**Calculated mean nearest-neighbour distance and formation energy for crystals that contain zirconium**

In this exercise we look at 10 crystals that contain zirconium. For each one, the mean nearest-neighbour distance and formation energy were calculated with optB86b-vdW, using VASP.

```
crystal     structure  mean nearest-neighbour distance (Å)  formation energy (eV/atom)
ZrHfV4H8          I-4                                 1.82                     -0.3433
ZrHfO4          P-4m2                                 2.07                     -3.7274
ZrTiC2           P2/m                                 2.19                     -0.1184
Zr3Mo3C2N4       P3m1                                 2.23                     -0.7914
Zr2Hf2CN3        C2/m                                 2.27                     -1.7913
ZrTiSn2S8        C2/m                                 2.50                     -1.0101
Zr2TiSnS8        C2/m                                 2.50                     -1.3111
ZrHfRe2Si2         Pm                                 2.58                     -0.7768
ZrVW             Imma                                 2.78                     -0.0871
ZrTe        NiAs type                                 2.92                     -0.8895
```

The mean nearest-neighbour distance ranges from 1.82 Å for ZrHfV4H8 up to 2.92 Å for ZrTe. Comparing formation energy with mean nearest-neighbour distance, we find no clear relation between the two in this table.